### Band gap and density of crystals that contain barium

In this table, 10 crystals that contain barium appear with their band gap and density. None of the numbers were measured. All were calculated with PBE+D3(BJ) in VASP.

| crystal | structure | band gap (eV) | density (g/cm³) |
|---|---|---|---|
| BaSb2 | Pa-3 | 0.0 | 4.75 |
| Ba2SnPbH8 | P4mm | 0.2 | 5.39 |
| Ba2ScAuCl8 | P4mm | 0.0 | 4.08 |
| Ba3Na3BiP2 | P-6 | 0.5 | 4.55 |
| BaSrO20 | P422 | 0.0 | 3.03 |
| BaNaP | P-62m | 0.8 | 3.83 |
| BaI2 | CdI2 type | 3.5 | 4.31 |
| Ba2SnPbCl8 | P4mm | 3.1 | 4.29 |
| BaSi2 | P6/mmm | 0.0 | 4.44 |
| BaSnSeO2 | P4/mmm | 0.0 | 6.22 |

In this table, band gap and density show no clear relation. Compared with measurements, band gaps from PBE+D3(BJ) are usually too small.